For 10 point defects in crystals that contain magnesium, the table gives the maximum gap near the Fermi level, distance to the site's neighbours and change in volume per atom as calculated with PBE in VASP.

```
crystal	crystal structure	defect	max. gap near the Fermi level (eV)	mean distance to neighbours (Å)	change in volume (%)
MgI2O6	P2_1	4.17% F	1.4	1.979	1.4
MgZn4CdO6	P3m1	In-doped, cell of 36 atoms	0.3	2.118	2.1
Mg4SiGeO8	Ima2	Cu-doped, cell of 28 atoms	1.8	2.123	0.7
MgTiN2	Pnma	O-doped, cell of 32 atoms	0.9	2.133	0.0
CaMg2S3O12	P6_3/m	Li-doped, cell of 36 atoms	5.7	2.175	0.2
Mg2Zn3O5	R3m	Cd-doped, cell of 30 atoms	1.0	2.199	2.2
Mg2As2O7	C2/m	14.3% P	1.8	2.297	21.0
Mg3Zn4CdS8	Pm	25% Al	2.0	2.338	1.5
MgZnSeS	Pmm2	I-doped, cell of 32 atoms	1.8	2.905	3.1
NaMgAs	P4/nmm	Se-doped, cell of 24 atoms	0.8	3.091	1.5
```

The maximum gap near the Fermi level ranges from 0.3 eV for In-doped MgZn4CdO6 to 5.7 eV for Li-doped CaMg2S3O12. The data show no clear connection between the distance to the site's neighbours and the maximum gap near the Fermi level. For Li-doped CaMg2S3O12 and Cd-doped Mg2Zn3O5, the distance to the site's neighbours is almost the same (2.175 Å, 2.199 Å), while the maximum gap near the Fermi level differs clearly (5.7 eV, 1.0 eV).